Calculations with PBE in Quantum ESPRESSO gave the minimum optical phonon frequency, elastic constant C33, Debye temperature and Poisson's ratio of the 9 crystals that contain indium shown below.

| crystal | min. optical phonon at Γ (cm⁻¹) | C33 (GPa) | elastic Debye temperature (K) | Poisson's ratio |
|---|---|---|---|---|
| InAs (wurtzite) | 39 | 98 | 229.6 | 0.2858 |
| AlInCu2O4 (P-3m1) | 52 | 397 | 421.3 | 0.3515 |
| InN (wurtzite) | 84 | 205 | 373.7 | 0.3041 |
| ScInN2 (R3m) | 108 | 216 | 407.9 | 0.3370 |
| ScInN2 (P4/nmm) | 112 | 281 | 602.3 | 0.2373 |
| In2O3 (R-3c) | 117 | 195 | 409.7 | 0.3214 |
| YAl2InN4 (P-42m) | 134 | 209 | 480.6 | 0.3286 |
| AlInO3 (R3m) | 177 | 304 | 582.5 | 0.2956 |
| InBN2 (P-4m2) | 242 | 406 | 639.1 | 0.2723 |

Of all entries, InBN2 has the highest minimum optical phonon frequency, at 242 cm⁻¹. InAs has the lowest, at 39 cm⁻¹. A higher minimum optical phonon frequency generally goes with a higher Debye temperature. ScInN2 (R3m) and AlInCu2O4 depart from this. ScInN2 (R3m) has the higher minimum optical phonon frequency (108 cm⁻¹ against 52 cm⁻¹), yet its Debye temperature is lower (407.9 K against 421.3 K).